## Calculated elastic constant C44 and Young's modulus of crystals that contain oxygen

The following table gives calculated values for 7 crystals that contain oxygen: the elastic constant C44 and Young's modulus, obtained with optB88-vdW in SIESTA.

```
crystal          structure  C44 (GPa)  Young's modulus (GPa)
Li5AgSO2            P4/mmm        9.0                  53.01
PbO                 P4/nmm       14.5                  28.01
Rb2Sn2O5            P4/mmm       31.1                  81.65
CaTaO3    cubic perovskite       35.3                 184.49
NaNbO2            P6_3/mmc       83.7                 261.77
GaBiO3    cubic perovskite       97.8                 238.47
IrO2                rutile      100.2                 230.85
```

- As a tendency, a higher Young's modulus goes with a higher elastic constant C44. A few crystals may depart from it.
- Compare NaNbO2 with IrO2: the Young's modulus is higher for NaNbO2 (261.77 GPa) than for IrO2 (230.85 GPa), while the elastic constant C44 of NaNbO2 (83.7 GPa) is lower than that of IrO2 (100.2 GPa). This is an exception to the tendency.
- Of the crystals in the table, NaNbO2 has the highest Young's modulus (261.77 GPa) and PbO has the lowest Young's modulus (28.01 GPa).